Calculated density, volume per atom and formation energy of crystals of space group P-3m1

This table collects calculated density, volume per atom and formation energy for 10 crystals of space group P-3m1. The calculations were carried out in UPET 0.3.1 with PET-OMat-S. The mean atomic mass was not calculated but simply worked out from each formula.

```
crystal     mean atomic mass (u)  density (g/cm³)  volume per atom (Å³)  formation energy (eV/atom)
Mg2CdBi2                   115.8              6.5                  29.7                      -0.055
ZnHg2TeSe2                 125.4              8.6                  24.3                      -0.112
Hf2InS3                     94.7              7.1                  22.3                      -1.175
TlIr2Si2                   129.0             12.3                  17.4                       0.016
IrRu4                      119.3             14.2                  13.9                      -0.008
Ti4BS2N                     35.1              4.6                  12.7                      -1.345
TaNbC2                      74.5             10.9                  11.3                      -0.581
Mn9Cu3C2N                   48.2              7.1                  11.3                      -0.043
Ti2TaC3                     52.1              8.2                  10.6                      -0.844
SiC2                        17.4              3.1                   9.2                       0.345
```

In most cases a higher mean atomic mass goes with a higher density. One exception concerns Mg2CdBi2 and Ti2TaC3. The mean atomic mass is higher for Mg2CdBi2 (115.8 u) than for Ti2TaC3 (52.1 u), while the density of Mg2CdBi2, at 6.5 g/cm³, is lower than that of Ti2TaC3, at 8.2 g/cm³. Although the atoms of Mg2CdBi2 are heavier, it is the less dense of the two because they take up more room, with a volume per atom of 29.7 Å³ compared with 10.6 Å³ for Ti2TaC3. Density is the mean atomic mass divided by the volume per atom, so this fully accounts for the difference.